# Calculated lattice parameter c, minimum optical phonon frequency, maximum zone-centre phonon frequency without LO shift and mean nearest-neighbour distance of crystals of space group I-42d that contain arsenic

Listed here are 9 crystals of space group I-42d that contain arsenic together with their lattice parameter c, minimum optical phonon frequency, maximum zone-centre phonon frequency without LO shift and mean nearest-neighbour distance, which were computed with LDA using CP2K 2026.2.

| crystal | c (Å) | min. optical phonon at Γ (cm⁻¹) | max. phonon at Γ, no LO shift (cm⁻¹) | mean nearest-neighbour distance (Å) |
|---|---|---|---|---|
| In2BiAs | 12.6005 | 32.48 | 215.23 | 2.692 |
| In2AsP | 11.8756 | 55.64 | 325.87 | 2.554 |
| ZnSnAs2 | 11.6084 | 60.93 | 251.63 | 2.471 |
| CdGeAs2 | 11.2240 | 44.33 | 263.59 | 2.469 |
| CaSiAs2 | 7.9082 | 60.84 | 420.30 | 2.469 |
| ZnGeAs2 | 11.0811 | 67.21 | 276.58 | 2.417 |
| CdSiAs2 | 10.9352 | 47.61 | 387.95 | 2.417 |
| Al2AsP | 11.0502 | 110.21 | 430.91 | 2.376 |
| ZnSiAs2 | 10.8504 | 74.48 | 398.28 | 2.369 |

Among the entries, In2BiAs has the largest lattice parameter c at 12.6005 Å, while CaSiAs2 has the smallest, at 7.9082 Å. The maximum zone-centre phonon frequency without LO shift and the lattice parameter c tend to move in opposite directions: where the maximum zone-centre phonon frequency without LO shift is higher, the lattice parameter c is mostly smaller.

This is not without exceptions. In2AsP, whose maximum zone-centre phonon frequency without LO shift of 325.87 cm⁻¹ is higher than that of CdGeAs2 (263.59 cm⁻¹), has a lattice parameter c of 11.8756 Å, which is larger than the 11.2240 Å of CdGeAs2. In the series ZnSiAs2 10.8504 Å, ZnGeAs2 11.0811 Å, ZnSnAs2 11.6084 Å, each step down the group brings an increase in the lattice parameter c.